### Films with (010) faces: calculated ionisation energy and band gap

The ionisation energy and band gap given below for 8 films with (010) faces come from calculations with PBEsol in VASP 6.6.1.

```
crystal          crystal structure              film  ionisation energy (eV)  band gap (eV)
SnPb2TeSe2(010)               Immm            13.1 Å                     4.0           0.30
Si2Ge3Sn(010)                   Cm   8.1 Å, H-capped                     4.5           1.07
Y2HfGeO7(010)                   Cm            13.9 Å                     5.7           3.67
Ag2SO4(010)                   Fddd            14.2 Å                     6.1           1.18
SiGe(010)                     C2/c  11.8 Å, H-capped                     4.4           0.86
Ga4Sb3As(010)                   Cm            10.6 Å                     4.6           0.47
CaZrS3(010)                   Pnma             7.4 Å                     5.5           1.37
AlIn2AsP2(010)                  Cm             4.1 Å                     5.5           1.78
```

- There is a general tendency for the band gap to be larger where the ionisation energy is higher.
- A counterexample is Ag2SO4(010), whose ionisation energy (6.1 eV) is higher than that of AlIn2AsP2(010) (5.5 eV) but whose band gap (1.18 eV) is smaller than the value for AlIn2AsP2(010) (1.78 eV).
- At one end of the range sits Y2HfGeO7(010), whose band gap is 3.67 eV, and at the other end sits SnPb2TeSe2(010), with 0.30 eV.